# Table of density and mean nearest-neighbour distance for crystals that contain silver

Using VASP and PBEsol, we calculated the density and mean nearest-neighbour distance for 9 crystals that contain silver, and the table shows the results. One property here is not a result of the calculations at all: the mean atomic mass follows from the formula alone.

| crystal | structure | density (g/cm³) | mean nearest-neighbour distance (Å) | mean atomic mass (u) |
|---|---|---|---|---|
| In6Ni2CuAg3Au3 | R3 | 10.53 | 2.6672 | 119 |
| CdAg | P4/mmm | 10.08 | 2.8894 | 110 |
| TlAgHg2Te4 | I-42m | 7.40 | 2.7763 | 153 |
| Ag4TeS5 | I4/m | 6.46 | 2.5952 | 72 |
| AgBiF4 | Cmmm | 6.07 | 2.2815 | 65 |
| Ag2BrCl | P3m1 | 5.07 | 2.5753 | 83 |
| NiAgSi4 | P4/mmm | 5.02 | 2.3955 | 46 |
| Na2InAgO2 | I4mm | 4.93 | 2.1197 | 50 |
| Al6Cu2Ag | P2/m | 4.30 | 2.5261 | 44 |

Here density and mean nearest-neighbour distance go hand in hand. Where the density is higher, the mean nearest-neighbour distance is usually larger too. Not every crystal fits. AgBiF4 has a density of 6.07 g/cm³ and Al6Cu2Ag one of 4.30 g/cm³, so the density of AgBiF4 is higher. Yet the mean nearest-neighbour distance of AgBiF4 is smaller: 2.2815 Å against 2.5261 Å. Of all the crystals here, CdAg has the largest mean nearest-neighbour distance (2.8894 Å) and Na2InAgO2 the smallest (2.1197 Å).